We report the maximum atomic spin moment and maximum gap near the Fermi level of 15 point defects in crystals that contain aluminium, calculated at the PBE level with CP2K 2026.2. Geometry relaxation had been carried out with PBEsol before these calculations.

```
crystal     crystal structure                                                                       defect  max. spin moment of an atom (μB)  max. gap near the Fermi level (eV)
AlCuMo2O8                  P2                                    O vacancy (site 2 of 4), cell of 23 atoms                             0.000                                0.41
Al2Ga4As5P               P3m1                                                   Ti-doped, cell of 36 atoms                             0.956                                0.46
AlAs              zinc blende                                          Al-on-As antisite, cell of 54 atoms                             0.725                                0.51
Al2GaInN4               P-42m                                                   Si-doped, cell of 32 atoms                             0.425                                0.76
Sc2AlN3                Cmc2_1                                                   Pb-doped, cell of 36 atoms                             0.323                                0.82
Al5InN6                    Cm                                   Al vacancy (site 3 of 5), cell of 23 atoms                             0.757                                1.42
AlH6ClO4                 C2/c                                            Cu interstitial, cell of 49 atoms                             0.742                                1.66
AlGaO3                     Cm                                                                      16.7% N                             0.929                                1.96
Al4SnO8                  C2/m                                                    N-doped, cell of 39 atoms                             0.716                                2.64
NbAlO4                   Pnc2                                          Nb-on-Al antisite, cell of 48 atoms                             0.894                                2.76
YAlGaInO6                  R3                                                   Mg-doped, cell of 40 atoms                             0.071                                3.12
ScAl2InO6                  R3                                                   Ti-doped, cell of 40 atoms                             0.959                                3.52
YAlO3                    R-3c                                                                       25% Cd                             0.140                                4.32
Al3GaO6                    R3                                                   Zn-doped, cell of 40 atoms                             0.117                                4.33
LiAlO2                   R-3m  F interstitial, −0.75% biaxial strain in the (0001) plane, cell of 29 atoms                             0.488                                4.61
```

Across the set, maximum atomic spin moment spans 0.000 μB (the O vacancy in AlCuMo2O8) to 0.959 μB (Ti-doped ScAl2InO6). Across these crystals, maximum gap near the Fermi level does not follow maximum atomic spin moment in any evident way. The Al-on-As antisite in AlAs and N-doped Al4SnO8 have nearly equal maximum atomic spin moments (0.725 μB and 0.716 μB) but clearly different maximum gaps near the Fermi level (0.51 eV and 2.64 eV).